Point defects in crystals that contain molybdenum: computed density of states near the Fermi level and change in volume per atom

Below you will find density of states near the Fermi level and change in volume per atom of 6 point defects in crystals that contain molybdenum. The numbers come from WC calculations run in GPAW.

| crystal | crystal structure | defect | DOS within 0.4 eV of the Fermi level (states/eV per atom) | change in volume (%) |
|---|---|---|---|---|
| MoP | WC type | 25% S | 0.400 | −0.033 |
| TaWMo2P4 | Pmm2 | 25% B | 0.405 | −5.251 |
| HfMoCO | P3m1 | 25% Nb | 0.426 | −1.227 |
| ScTaMo4 | F-43m | 25% W | 0.536 | 0.574 |
| MoB2 | P6/mmm | 25% Nb | 0.443 | 1.235 |
| MoSiC2 | P3m1 | 25% Nb | 0.305 | 1.318 |

For change in volume per atom, the range runs from −5.251 % for TaWMo2P4 with 25% B up to 1.318 % for MoSiC2 with 25% Nb. We could not find any clear link between density of states near the Fermi level and change in volume per atom in these results. Look at MoP with 25% S and TaWMo2P4 with 25% B: with density of states near the Fermi level at 0.400 states/eV per atom and 0.405 states/eV per atom they are close, yet the change in volume per atom is −0.033 % for one and −5.251 % for the other.